## Fermi velocities of crystals with the rock-salt structure that contain selenium

The table contains 6 crystals with the rock-salt structure that contain selenium together with their Fermi velocities, which were calculated with PW91 in FLEUR. All crystals had first been relaxed with PBE, and these structures were then used for the calculations. No calculation was needed for the mean atomic mass, as it was obtained from the formula of each crystal.

```
crystal  mean Fermi velocity (×10⁵ m/s)  mean atomic mass (u)
LuSe                              8.300                126.97
LaSe                              6.284                108.94
YSe                               8.078                 83.94
CdSe                              4.102                 95.69
ScSe                              6.195                 61.96
BiSe                              9.381                143.98
```

The Fermi velocity ranged from 4.102 ×10⁵ m/s for CdSe to 9.381 ×10⁵ m/s for BiSe. Crystals with a higher Fermi velocity tended to have a higher mean atomic mass as well. This did not hold for YSe and LaSe. The Fermi velocity of YSe was higher, 8.078 ×10⁵ m/s against 6.284 ×10⁵ m/s, yet its mean atomic mass was lower, 83.94 u against 108.94 u. LaSe and ScSe had almost the same Fermi velocity (6.284 ×10⁵ m/s and 6.195 ×10⁵ m/s), but their mean atomic mass differed clearly, at 108.94 u and 61.96 u. Along the series ScSe 6.195 ×10⁵ m/s, YSe 8.078 ×10⁵ m/s, LaSe 6.284 ×10⁵ m/s, in which one element moved down its group, the Fermi velocity did not follow a single direction.